**Table: surface energy and mean nearest-neighbour distance of films with (11-20) faces that contain germanium**

The table lists the surface energy and mean nearest-neighbour distance of 17 films with (11-20) faces that contain germanium, calculated with PET-MAD-S 1.6 in UPET 0.3.1.

\begin{tabular}{lrrrr}
\hline
crystal & crystal structure & film & surface energy (J/m²) & mean nearest-neighbour distance (Å) \\
\hline
GeSiC2(11-20) & R3m & 9.5 Å & 2.05 & 1.7123 \\
ZnGeO3(11-20) & R-3 & 10.1 Å & 1.41 & 1.8626 \\
Si2GeSnC2(11-20) & P3m1 & 5.2 Å & 1.12 & 1.9465 \\
MoGeO2(11-20) & R-3m & 5.6 Å & 1.02 & 2.0294 \\
Si4GeC(11-20) & P3m1 & 5.5 Å & 1.22 & 2.1010 \\
Si2Ge2SnC(11-20) & P3m1 & 7.5 Å & 1.26 & 2.1599 \\
BeGeAs2(11-20) & R3m & 7.6 Å & 0.85 & 2.2763 \\
Ge2Sn3C(11-20) & P3m1 & 8.3 Å & 0.65 & 2.4043 \\
Ti2Pt2SiGe(11-20) & R3m & 6.2 Å & 2.10 & 2.4862 \\
SiGe2Pb(11-20) & R3m & 6.2 Å & 0.74 & 2.4957 \\
CaAl2Ge2(11-20) & P-3m1 & 8.4 Å & 1.00 & 2.6027 \\
TaGe2(11-20) & P6\_222 & 6.6 Å & 1.57 & 2.6172 \\
CaGa2GeTe(11-20) & P6\_3mc & 8.5 Å & 0.68 & 2.6336 \\
Ge2SnTe2Se(11-20) & P3m1 & 4.2 Å & 0.22 & 2.7054 \\
Li4MgHg2Ge(11-20) & R3m & 9.1 Å & 0.65 & 2.7056 \\
GeTe(11-20) & R3m & 10.5 Å & 0.42 & 2.7168 \\
GeSn4Te5(11-20) & R-3m & 4.4 Å & 0.18 & 2.8948 \\
\hline
\end{tabular}

In general, a higher surface energy goes with a smaller mean nearest-neighbour distance in this table. The tendency does not hold for Ti2Pt2SiGe(11-20) and Si2GeSnC2(11-20). Although Ti2Pt2SiGe(11-20) has a higher surface energy (2.10 J/m² against 1.12 J/m²), its mean nearest-neighbour distance is larger (2.4862 Å against 1.9465 Å).

Crystals that contain tellurium, 4 in total, average 0.38 J/m² in surface energy, compared with 1.20 J/m² for the remaining ones. Ti2Pt2SiGe(11-20) shows the highest surface energy in the table (2.10 J/m²). The lowest surface energy belongs to GeSn4Te5(11-20) (0.18 J/m²).